## Data on crystals that contain hafnium: density of states near the Fermi level and formation energy

For 19 crystals that contain hafnium, the density of states near the Fermi level and formation energy given here were obtained from LDA calculations carried out with SIESTA. The mean atomic mass is fixed by the formula of each crystal and is therefore not a calculated quantity.

| crystal | structure | DOS within 0.2 eV of the Fermi level (states/eV per atom) | formation energy (eV/atom) | mean atomic mass (u) |
|---|---|---|---|---|
| HfTa2NbC4 | R3m | 0.29 | −0.819 | 85.2 |
| HfTaSe4 | C2/m | 0.35 | −1.061 | 112.6 |
| HfTiCuAs3 | Pmm2 | 0.45 | −0.648 | 85.8 |
| HfTa | R-3m | 1.32 | 0.226 | 179.7 |
| Hf2Ti2CN3 | R3m | 0.33 | −2.085 | 63.3 |
| Hf2Nb3N5 | I4/mmm | 0.39 | −1.963 | 70.6 |
| Zr2Hf3N5 | I4/mmm | 0.30 | −2.408 | 78.8 |
| HfTaVN3 | P3m1 | 0.55 | −1.837 | 75.4 |
| ZrHfW2N2 | P4mm | 0.70 | −0.916 | 110.9 |
| ZrHfTaN3 | P3m1 | 0.33 | −2.139 | 82.1 |
| Zr2Hf2C3N | R3m | 0.16 | −1.420 | 73.7 |
| HfVW2N2 | P4mm | 0.42 | −1.096 | 104.2 |
| HfSnPbC | R3m | 0.27 | 0.270 | 129.1 |
| HfN | wurtzite | 0.67 | −1.855 | 96.2 |
| HfTiTaN3 | P3m1 | 0.36 | −2.131 | 74.9 |
| Hf3AlC | Pm-3m | 0.45 | −0.541 | 114.9 |
| HfCu | CsCl type | 1.33 | −0.119 | 121.0 |
| HfTeSe | P-6m2 | 0.38 | −0.911 | 128.4 |
| ScHfW2Mo2 | Imm2 | 0.68 | −0.070 | 130.5 |

The formation energy ranges from −2.408 eV/atom for Zr2Hf3N5 up to 0.270 eV/atom for HfSnPbC. There is a general tendency for the formation energy to be higher in crystals whose mean atomic mass is higher. HfTaSe4 and HfTiCuAs3 go against this: HfTaSe4 has the higher mean atomic mass of the two (112.6 u against 85.8 u), yet its formation energy is lower (−1.061 eV/atom against −0.648 eV/atom).